We calculated band gaps for 14 crystals of two elements with LDA, using Elk 10.4.9, and put the results in the table below. The geometries come from an earlier relaxation with r2SCAN+rVV10. The mean atomic mass is fixed by the formula alone and isn't an output of the calculations.

```
crystal            mean atomic mass (u)  band gap (eV)
SnCl2 (Pnma)                         63            2.9
CS2 (rutile)                         25            2.7
Se2C (Pa-3)                          57            2.3
Se2C (rutile)                        57            2.1
TlI (Cmcm)                          166            1.9
TlI (rock salt)                     166            1.8
TlI (CsCl type)                     166            1.5
SnO (Pmn2_1)                         67            1.3
PbS (P6_3/mmc)                      120            1.3
HfS2 (CdI2 type)                     81            0.9
WTe2 (P6_3/mmc)                     146            0.9
GeH (P-3m1)                          37            0.8
SiTe2 (CdI2 type)                    94            0.0
MoS2 (R-3m)                          53            0.0
```

Of the crystals listed, 3 contain carbon. Their band gap averages 2.4 eV, against 1.2 eV for the remaining ones. If you try to line up band gap against mean atomic mass here, no pattern really shows up.